We calculate the density, band gap and minimum optical phonon frequency of 10 crystals of space group R-3m that contain fluorine. We use PBEsol and run the calculations in GPAW. The table below shows the results.

```
crystal  density (g/cm³)  band gap (eV)  min. optical phonon at Γ (cm⁻¹)
NaTlF2              6.79            2.4                               51
NaIF2               3.48            2.4                              −71
RbIF2               4.26            2.5                              −32
KIF2                3.62            2.6                              −31
BaCdF4              5.60            3.8                               52
SrPbF4              6.22            4.4                               66
KBiF4               5.28            4.6                               69
RbNaF2              3.60            5.7                              105
SrMgF4              4.01            5.8                             −109
SrCaF4              3.85            6.9                              114
```

Compare the density with the band gap. No clear trend links them in this set. KIF2 and RbNaF2 match closely in density, at 3.62 g/cm³ and 3.60 g/cm³. In band gap they differ clearly, with 2.6 eV and 5.7 eV. NaTlF2 has the highest density in the table, at 6.79 g/cm³. NaIF2 has the lowest, at 3.48 g/cm³. The 3 crystals that contain iodine have a mean density of 3.79 g/cm³. The others have a mean of 5.05 g/cm³. In this table, a negative frequency marks an imaginary phonon mode. Such a mode means the structure is not stable in this form.